# Crystals of space group P-43m that contain phosphorus: volume per atom and heat capacity at 300 K

For 11 crystals of space group P-43m that contain phosphorus we ran PBEsol calculations in Quantum ESPRESSO 7.5. The table shows the resulting volume per atom and heat capacity at 300 K.

| crystal | volume per atom (Å³) | isobaric heat capacity at 300 K (J/(K·mol of atoms)) |
|---|---|---|
| Al3BP4 | 17.97 | 19.7 |
| Al3InP4 | 21.52 | 21.2 |
| Al4P3N | 17.35 | 19.8 |
| Al4As3P | 22.25 | 21.8 |
| AlB3P4 | 13.67 | 17.1 |
| AlIn3P4 | 23.97 | 22.2 |
| Al4PN3 | 12.61 | 17.6 |
| Li4Zn4PN3 | 10.91 | 20.8 |
| Ga4As3P | 22.00 | 23.0 |
| Al4SbP3 | 22.38 | 21.4 |
| Al4Sb3P | 26.69 | 22.4 |

The heat capacity at 300 K ranges from 17.1 J/(K·mol of atoms) for AlB3P4 up to 23.0 J/(K·mol of atoms) for Ga4As3P. Crystals with a higher heat capacity at 300 K tend to have a larger volume per atom as well, though not in every case. The tendency does not hold for Li4Zn4PN3 and Al3BP4. The heat capacity at 300 K of Li4Zn4PN3 is 20.8 J/(K·mol of atoms) and that of Al3BP4 is 19.7 J/(K·mol of atoms), but the volume per atom of Li4Zn4PN3 (10.91 Å³) is smaller than that of Al3BP4 (17.97 Å³).